Computed maximum shift of a host atom and density of states near the Fermi level of selected carbon interstitials

The table lists the maximum shift of a host atom and density of states near the Fermi level of 11 carbon interstitials, calculated with PBE in the unnamed plane-wave code.

| crystal | crystal structure | defect | max. shift of a host atom (Å) | DOS within 0.4 eV of the Fermi level (states/eV per atom) |
|---|---|---|---|---|
| HfNbW2C3 | R3m | C interstitial, cell of 29 atoms | 0.13 | 0.36 |
| RuWN2 | P3m1 | C interstitial, cell of 33 atoms | 0.52 | 0.48 |
| TiNbGe4 | Amm2 | C interstitial, cell of 31 atoms | 0.23 | 0.51 |
| GeSn4C3 | R3m | C interstitial, cell of 33 atoms | 1.86 | 0.18 |
| TaC | P6_3mc | C interstitial, cell of 37 atoms | 0.31 | 0.38 |
| LaY | R3m | C interstitial, cell of 25 atoms | 0.11 | 1.53 |
| Sb | R-3m | C interstitial, cell of 33 atoms | 0.67 | 0.31 |
| Ta3Ge | Pm-3n | C interstitial, cell of 33 atoms | 0.54 | 0.71 |
| AlNi | R-3m | C interstitial, cell of 33 atoms | 0.11 | 0.48 |
| Ti3WCN | Imm2 | C interstitial, cell of 31 atoms | 0.09 | 0.51 |
| Ge | R-3 | C interstitial, cell of 33 atoms | 0.86 | 0.20 |

Crystals with a higher density of states near the Fermi level tend to have a smaller maximum shift of a host atom, although not without exception. One deviation concerns the C interstitial in Ta3Ge and the C interstitial in HfNbW2C3: with 0.71 states/eV per atom against 0.36 states/eV per atom, the C interstitial in Ta3Ge has the higher density of states near the Fermi level, yet its maximum shift of a host atom, 0.54 Å, is larger than the 0.13 Å of the C interstitial in HfNbW2C3. The maximum shift of a host atom ranges from 0.09 Å for the C interstitial in Ti3WCN to 1.86 Å for the C interstitial in GeSn4C3. The mean maximum shift of a host atom is 0.87 Å over the 4 entries that contain germanium and 0.28 Å over all other entries.